# A table of density of states near the Fermi level and volume per atom for crystals that contain potassium

In this example we consider 10 crystals that contain potassium. For each of them the density of states near the Fermi level and volume per atom were calculated at the PBE level using SIESTA, and the results are collected in the following table.

```
crystal            DOS within 0.2 eV of the Fermi level (states/eV per atom)  volume per atom (Å³)
K2AuPCl6 (Fm-3m)                                                        0.06                27.050
K2ZrMoO6 (P4/mmm)                                                       0.11                13.601
K2HfMoO6 (P4/mmm)                                                       0.11                13.416
KYAg8 (C2/m)                                                            0.32                22.954
CsKCr4As4 (C2/m)                                                        0.34                20.995
KScNb2O6 (P4/mmm)                                                       0.50                12.850
KLaIrO4 (I4mm)                                                          0.57                14.206
K2MoCl6 (Fm-3m)                                                         0.59                26.639
K2CoAgF6 (Fm-3m)                                                        0.98                15.823
KSnO3 (P4mm)                                                            0.98                17.489
```

We find no clear connection between volume per atom and density of states near the Fermi level among these crystals. Although K2AuPCl6 and K2MoCl6 have almost equal volume per atom, 27.050 Å³ and 26.639 Å³, their values of density of states near the Fermi level are clearly different, 0.06 states/eV per atom and 0.59 states/eV per atom.